Minimum optical phonon frequency, transverse speed of sound and mean nearest-neighbour distance of crystals of space group P-4m2: calculated values

Calculated values of the minimum optical phonon frequency, transverse speed of sound and mean nearest-neighbour distance are reported here for 14 crystals of space group P-4m2. All calculations were carried out in UPET at the PET-OMAD-S level.

| crystal | min. optical phonon at Γ (cm⁻¹) | transverse speed of sound (km/s) | mean nearest-neighbour distance (Å) |
|---|---|---|---|
| Ga2PN | 132.39 | 3.61 | 2.096 |
| Ga2AsN | 109.12 | 3.27 | 2.132 |
| GePbC2 | 121.91 | 3.04 | 2.075 |
| Ga3InP4 | 60.70 | 2.97 | 2.385 |
| GaIn3N4 | 87.56 | 2.91 | 2.089 |
| NbAl2W5 | 107.11 | 2.85 | 2.560 |
| Zn2TeS | 68.06 | 2.37 | 2.427 |
| Mg2SeS | 87.63 | 2.27 | 2.486 |
| In6SbAs2P3 | 34.59 | 2.19 | 2.596 |
| GaInSb2 | 44.15 | 2.01 | 2.705 |
| MgCd3Te4 | 30.95 | 1.52 | 2.803 |
| MgHgSe2 | 32.94 | 1.52 | 2.592 |
| ZnHg3Te4 | 13.47 | 1.38 | 2.756 |
| Hg2SeS | 17.50 | 1.31 | 2.577 |

Where the transverse speed of sound is higher, the minimum optical phonon frequency is mostly higher too. One exception is given by Ga3InP4, whose transverse speed of sound (2.97 km/s) is higher than that of Mg2SeS (2.27 km/s) while its minimum optical phonon frequency (60.70 cm⁻¹) is lower than that of Mg2SeS (87.63 cm⁻¹). Among the crystals, 3 contain mercury. Their mean transverse speed of sound is 1.40 km/s, against 2.64 km/s for the remainder. The lowest transverse speed of sound was calculated for Hg2SeS and the highest for Ga2PN, with values of 1.31 km/s and 3.61 km/s respectively.